### Volumes per atom of crystals of space group I4_1md

The table below lists the volumes per atom of 12 crystals of space group I4_1md, calculated with SevenNet-0 in SevenNet 0.13.0. The mean atomic mass is not a calculated result. It follows directly from the chemical formula.

```
crystal  volume per atom (Å³)  mean atomic mass (u)
LaInPb                   32.1                   154
Ga2TeS2                  27.1                    66
PrAlSn                   26.3                    96
LaNiSi                   20.4                    75
GdAgSeO                  19.7                    90
YAgSeO                   19.5                    73
WP                       14.6                   107
HfSnO4                   12.7                    60
ScTaO4                   12.2                    48
IrWO4                    11.6                    73
TiMoB2                   10.4                    41
MnMoB2                    9.4                    43
```

- LaInPb has the largest volume per atom in the set, at 32.1 Å³, while the smallest volume per atom belongs to MnMoB2, at 9.4 Å³.
- On the whole, the larger the volume per atom, the higher the mean atomic mass.
- Ga2TeS2 goes against the trend when set beside WP. Its volume per atom is larger, 27.1 Å³ against 14.6 Å³, while its mean atomic mass is lower, 66 u against 107 u.